For 12 point defects in crystals that contain rubidium, we calculated maximum gap near the Fermi level and maximum shift of a host atom with PBE, using VASP. The results are given in the following table.

| crystal | crystal structure | defect | max. gap near the Fermi level (eV) | max. shift of a host atom (Å) |
|---|---|---|---|---|
| RbKPt4Se6 | R3m | Cu interstitial, cell of 25 atoms | 0.61 | 0.24 |
| RbFeTe2 | C2/c | Te vacancy, cell of 31 atoms | 0.33 | 0.49 |
| RbLaS2 | R-3m | Rb vacancy, −2% biaxial strain in the (0001) plane, cell of 27 atoms | 2.72 | 0.10 |
| RbI | rock salt | Rb vacancy, cell of 31 atoms | 3.82 | 0.11 |
| Rb2S | antifluorite | S vacancy, cell of 23 atoms | 1.28 | 0.13 |
| Rb4TeS | R-3m | S vacancy, cell of 23 atoms | 1.18 | 0.20 |
| RbMgF3 | cubic perovskite | Rb vacancy, cell of 34 atoms | 6.96 | 0.05 |
| CsRbICl | P4mm | Cl-on-I antisite, cell of 32 atoms | 3.97 | 0.41 |
| RbLaO2 | R-3m | O interstitial, cell of 29 atoms | 3.48 | 0.49 |
| CsRbCl2O6 | R3m | Cl vacancy (site 2 of 2), cell of 29 atoms | 2.56 | 1.58 |
| Rb2PtS2 | Immm | S-on-Pt antisite, cell of 35 atoms | 1.11 | 0.12 |
| Rb3NbO8 | I-42m | O vacancy (5-fold site), cell of 23 atoms | 2.74 | 0.63 |

The maximum gap near the Fermi level does not follow the maximum shift of a host atom in any evident way for this set of crystals. The mean maximum shift of a host atom is 0.21 Å for the crystals outside the group of 3 that contain oxygen, and 0.90 Å within that group.